This table contains calculated maximum atomic spin moment and maximum gap near the Fermi level for 14 nitrogen-doped crystals. Method: PBE. Code: VASP. Structures: relaxed with PBEsol prior to these calculations.

```
crystal      crystal structure                                                               defect  max. spin moment of an atom (μB)  max. gap near the Fermi level (eV)
SnSiO4                    Cmmm                                            N-doped, cell of 24 atoms                             0.507                                 1.4
W3MoO12                     P4                                            N-doped, cell of 32 atoms                             0.417                                 0.3
ZrHfGe2O8                  I-4                                            N-doped, cell of 24 atoms                             0.517                                 2.6
MgZnO2                    R-3m                                            N-doped, cell of 28 atoms                             0.323                                 2.2
PbTiO3                    Pmm2  N-doped, +0.75% biaxial strain in the (100) plane, cell of 30 atoms                             0.349                                 1.4
Ba3Hf2SnO9               P-3m1                                            N-doped, cell of 30 atoms                             0.499                                 3.0
GeO2                  I4_1/amd                                            N-doped, cell of 30 atoms                             0.567                                 1.2
SiGeO4                    P2_1                                            N-doped, cell of 24 atoms                             0.563                                 2.4
Mg2ZnO3                  P-3m1    N-doped, +3% biaxial strain in the (0001) plane, cell of 24 atoms                             0.371                                 2.3
TiSiC2                    P3m1                                            N-doped, cell of 48 atoms                             0.134                                 0.9
ScTaO4                   I-4m2                                            N-doped, cell of 30 atoms                             0.476                                 1.5
Ba3Sr3P4O16               C2/m                                            N-doped, cell of 26 atoms                             0.502                                 4.1
HfO2                  P4_2/mnm                                            N-doped, cell of 24 atoms                             0.498                                 2.8
Zr3GeO8                   Cmmm                                            N-doped, cell of 24 atoms                             0.538                                 1.2
```

The data show no systematic dependence of maximum atomic spin moment on maximum gap near the Fermi level. Mean maximum atomic spin moment: 0.546 μB for the 4 crystals that contain germanium, 0.408 μB for the rest.